# Calculated longitudinal speed of sound, elastic constant C13 and elastic constant C44 for crystals that contain indium

Using UPET 0.3.1 with PET-OMAD-S, the longitudinal speed of sound, elastic constant C13 and elastic constant C44 were calculated for 16 crystals that contain indium. The table below shows what came out.

\begin{tabular}{lrrrr}
\hline
crystal & structure & longitudinal speed of sound (km/s) & C13 (GPa) & C44 (GPa) \\
\hline
Sc8AlInN10 & R-3m & 8.8 & 88.2 & 122 \\
YInN2 & R-3m & 6.2 & 91.7 & 72 \\
Al2InP3 & I-4m2 & 6.2 & 60.0 & 47 \\
AlIn3P4 & P-4m2 & 5.2 & 55.6 & 44 \\
AlIn5P6 & P-4m2 & 5.0 & 53.5 & 43 \\
InBSbN & R3m & 4.9 & 47.4 & 26 \\
InBSbN & P3m1 & 4.9 & 42.3 & 23 \\
Ga2In4As3N3 & P3m1 & 4.3 & 52.5 & 23 \\
In8As4P3N & R3m & 4.2 & 35.9 & 23 \\
GaInAs2 & P-4m2 & 4.2 & 44.8 & 38 \\
In4As3P & I-42m & 4.1 & 43.9 & 36 \\
Ga2InSbAs2 & I-4m2 & 4.1 & 42.0 & 38 \\
Al3Ga2In2Sb7 & I-4m2 & 3.9 & 35.5 & 31 \\
GaInSb2 & I-42d & 3.6 & 34.9 & 29 \\
In3Te2S & P-3m1 & 3.3 & 39.8 & 20 \\
GaInSb2 & R-3m & 3.3 & 48.8 & 33 \\
\hline
\end{tabular}

As a rule, crystals with a higher longitudinal speed of sound also have a higher elastic constant C13, though the rule does not hold in every case. We can see an exception when we compare In8As4P3N with GaInSb2 (R-3m). In8As4P3N has the higher longitudinal speed of sound (4.2 km/s against 3.3 km/s), and yet its elastic constant C13 of 35.9 GPa is lower than the 48.8 GPa of GaInSb2 (R-3m).